Aluminium vacancies in crystals that contain aluminium compared by defect formation energy and density of states near the Fermi level

Below are the defect formation energy and density of states near the Fermi level of 8 aluminium vacancies in crystals that contain aluminium. Each value comes from a PBE calculation carried out in SIESTA 5.4.2.

```
crystal    crystal structure                                                      defect  defect formation energy (eV)  DOS within 0.4 eV of the Fermi level (states/eV per atom)
Ti2AlN              P6_3/mmc                                Al vacancy, cell of 31 atoms                           3.2                                                        0.6
Al3NiCu2                P2/m        Al vacancy (next to 4 Cu and 4 Ni), cell of 23 atoms                           1.6                                                        0.3
AlCu3                 P4/mmm                                Al vacancy, cell of 31 atoms                           2.1                                                        0.3
TiNbAl6                 C2/m  Al vacancy (next to 8 Al, 3 Nb and 1 Ti), cell of 23 atoms                           2.8                                                        0.5
TiTaAl3Ag               Amm2                  Al vacancy (site 2 of 3), cell of 35 atoms                           2.4                                                        0.5
LuAl8Cu4              I4/mmm                 Al vacancy (14-fold site), cell of 25 atoms                           0.9                                                        0.3
Al2CuRh               P4/mmm                                Al vacancy, cell of 31 atoms                           2.0                                                        0.3
MgAl2                   Cmcm        Al vacancy (next to 8 Al and 4 Mg), cell of 35 atoms                           0.7                                                        0.4
```

The defect formation energy ranges from 0.7 eV for the Al vacancy in MgAl2 up to 3.2 eV for the Al vacancy in Ti2AlN. Crystals with a higher defect formation energy tend to have a higher density of states near the Fermi level as well. The Al vacancy in AlCu3 and the Al vacancy in MgAl2 provide a counterexample. The defect formation energy of the Al vacancy in AlCu3 is higher (2.1 eV against 0.7 eV), but the density of states near the Fermi level of the Al vacancy in AlCu3 is lower (0.3 states/eV per atom against 0.4 states/eV per atom). The mean defect formation energy is 2.8 eV for the 3 crystals that contain titanium and 1.5 eV for those that do not. Here the defects carry no charge, and the energies refer to exchanging atoms with the pure elements.